Crystals of space group I4/mmm: density of states near the Fermi level, degree of spin polarisation near the Fermi level, net spin moment per atom and Fermi velocity

We calculated the density of states near the Fermi level, degree of spin polarisation near the Fermi level, net spin moment per atom and Fermi velocity of 9 crystals of space group I4/mmm. The method was r2SCAN, and the program was VASP. Structural relaxation was done separately, using PBEsol.

| crystal | DOS within 0.2 eV of the Fermi level (states/eV per atom) | degree of spin polarisation (%) | net moment per atom (μB) | mean Fermi velocity (×10⁵ m/s) |
|---|---|---|---|---|
| Fe2NiPt | 0.559 | 52.54 | 1.73 | 5.158 |
| Mn3Al | 0.649 | 52.99 | 0.44 | 3.193 |
| CoAg2 | 0.653 | 65.96 | 0.63 | 4.247 |
| Mn3Zn | 0.735 | 51.97 | 0.64 | 3.576 |
| Ti2Co | 0.736 | 0.13 | 0.18 | 3.541 |
| VPd3 | 0.746 | 47.70 | 0.27 | 3.426 |
| FeNi3 | 0.858 | 68.07 | 1.24 | 2.835 |
| Fe2CoNi | 0.925 | 71.82 | 1.94 | 3.270 |
| CoNi3 | 1.149 | 76.78 | 0.98 | 2.825 |

The Fermi velocity of Fe2NiPt is the highest in this set, at 5.158 ×10⁵ m/s. At the other end, CoNi3 has a Fermi velocity of 2.825 ×10⁵ m/s. The density of states near the Fermi level generally decreases with increasing Fermi velocity. This holds for most, though not necessarily all, of the crystals. Compare Ti2Co with Mn3Al. The Fermi velocity is 3.541 ×10⁵ m/s for Ti2Co and 3.193 ×10⁵ m/s for Mn3Al. The density of states near the Fermi level, however, is 0.736 states/eV per atom for Ti2Co and 0.649 states/eV per atom for Mn3Al, so that of Ti2Co is higher. The Fermi velocity of FeNi3 (2.835 ×10⁵ m/s) is close to that of CoNi3 (2.825 ×10⁵ m/s). The density of states near the Fermi level, however, is 0.858 states/eV per atom for FeNi3 and 1.149 states/eV per atom for CoNi3.